### Substitution energy, gap between filled and empty levels and distance to the site's neighbours of silver-doped crystals

The substitution energy, gap between filled and empty levels and distance to the site's neighbours of 10 silver-doped crystals were calculated with PBEsol, using the unnamed code, and are given in the table.

```
crystal	crystal structure	defect	substitution energy (eV)	gap between filled and empty levels (eV)	mean distance to neighbours (Å)
YCuO2	R-3m	Ag-doped, cell of 28 atoms	0.5	2.62	2.018
CaSO4	Cmcm	Ag-doped, cell of 48 atoms	8.6	0.32	2.496
MgMoO4	C2/m	Ag-doped, cell of 24 atoms	6.6	0.13	2.227
InCuTe2	I-42d	Ag-doped, cell of 32 atoms	0.1	0.04	2.721
Cu3PSe4	Pmn2_1	Ag-doped, cell of 32 atoms	0.2	0.02	2.581
CuInS2	I-42d	Ag-doped, cell of 32 atoms	1.5	0.00	2.463
MgSiP2	I-42d	Ag-doped, cell of 40 atoms	1.9	0.00	2.479
TiZnO3	R-3	Ag-doped, cell of 40 atoms	3.7	0.00	2.223
MgZn7O8	Amm2	Ag-doped, cell of 32 atoms	3.9	0.00	2.192
FeNiSb	R3m	Ag-doped, cell of 24 atoms	1.8	0.00	2.656
```

No clear relation between gap between filled and empty levels and distance to the site's neighbours shows in this table.

Each defect is neutral, and its energy is for atoms exchanged with the pure elements.